The table lists the densities of 16 crystals that contain oxygen. The values were calculated with PET-OMat-S+D3(BJ) in UPET 0.3.1. The mean atomic mass is not a calculated result. It follows from the chemical formula.

| crystal | structure | density (g/cm³) | mean atomic mass (u) |
|---|---|---|---|
| MgO | rock salt | 3.58 | 20.15 |
| LiGeBO4 | I-4 | 3.64 | 22.05 |
| Y2Si2O7 | P2_1/c | 4.03 | 31.45 |
| ZrTi3O8 | C222 | 4.11 | 30.23 |
| Na2AlCoO4 | C2/m | 4.34 | 24.49 |
| MgSn2O3 | C2/m | 5.03 | 51.62 |
| Rb2KNb3O9 | P3m1 | 5.10 | 42.18 |
| MgZnO2 | R-3m | 5.24 | 30.42 |
| VTeO4 | P2_1/c | 5.28 | 40.42 |
| ZnSnO2 | P4mm | 5.40 | 54.02 |
| CdMoTeO6 | P-42_1m | 5.61 | 47.99 |
| SnSiO4 | Cmmm | 5.80 | 35.13 |
| ZrSnO4 | Cmmm | 5.97 | 45.66 |
| Mg2HfGeO6 | R3 | 6.19 | 39.57 |
| LiTaO3 | R3c | 7.43 | 47.18 |
| YBi2ClO4 | P4/mmm | 7.60 | 75.79 |

YBi2ClO4 has the highest density in the table (7.60 g/cm³). The lowest belongs to MgO (3.58 g/cm³). Crystals with a higher mean atomic mass mostly have a higher density as well. Compare MgSn2O3 and SnSiO4. The mean atomic mass is 51.62 u for MgSn2O3 and 35.13 u for SnSiO4. The density is 5.03 g/cm³ for MgSn2O3 and 5.80 g/cm³ for SnSiO4. So MgSn2O3 has the higher mean atomic mass but the lower density. Although its atoms are heavier, MgSn2O3 is less dense than SnSiO4. Its atoms take up more room, 17.1 Å³ per atom against 10.1 Å³. Since density is mean atomic mass over volume per atom, this explains the difference. The mean atomic mass is almost equal for CdMoTeO6 (47.99 u) and LiTaO3 (47.18 u). The density is not: 5.61 g/cm³ against 7.43 g/cm³.